The table below lists the phonon-limited resistivity at 300 K and mean nearest-neighbour distance of 9 crystals that contain zirconium, all calculated with r2SCAN in the unnamed plane-wave code.

```
crystal,structure,resistivity from phonons at 300 K (μΩ cm),mean nearest-neighbour distance (Å)
ZrPtGe2,P4/nmm,38,2.697
ZrTiSi,P-62m,36,2.669
ZrP,P6_3/mmc,29,2.624
ZrNi2Sn,P6_3/mmc,35,2.611
ZrSi2,Cmcm,17,2.571
ZrNi4Sn,F-43m,70,2.564
ZrInNi4,F-43m,45,2.563
ZrTaVSi6,P2,19,2.540
ZrNi6Si4,P-6m2,45,2.304
```

The values give no clear sign that the phonon-limited resistivity at 300 K depends on the mean nearest-neighbour distance here. The mean nearest-neighbour distance ranges from 2.304 Å for ZrNi6Si4 up to 2.697 Å for ZrPtGe2. ZrSi2 and ZrNi4Sn have nearly the same mean nearest-neighbour distance, 2.571 Å and 2.564 Å, but clearly different values of the phonon-limited resistivity at 300 K, 17 μΩ cm and 70 μΩ cm.